**Calculated mean nearest-neighbour distance, band gap and work function for sheets that contain bromine**

We look at 10 sheets that contain bromine. Their mean nearest-neighbour distance, band gap and work function were calculated with PBEsol. The code was VASP 6.6.1.

| crystal | mean nearest-neighbour distance (Å) | band gap (eV) | work function (eV) |
|---|---|---|---|
| Ga2PBr | 2.441 | 0.000 | 5.381 |
| AlGa3P2Br2 | 2.452 | 0.000 | 5.295 |
| La2C2IBr | 2.313 | 0.000 | 4.716 |
| ZrPbPBr | 2.655 | 0.000 | 4.238 |
| TiBrO | 2.188 | 0.000 | 4.825 |
| Zn3FeBr8 | 2.590 | 0.000 | 5.213 |
| Cr3CoS4Br4 | 2.343 | 0.000 | 5.819 |
| NiSBr | 2.274 | 0.000 | 5.356 |
| PdBr2 | 2.601 | 0.000 | 5.333 |
| LiSe4Br | 2.601 | 0.000 | 5.550 |

The mean nearest-neighbour distance ranges from 2.188 Å for TiBrO to 2.655 Å for ZrPbPBr. In this table, mean nearest-neighbour distance and work function show no clear relation.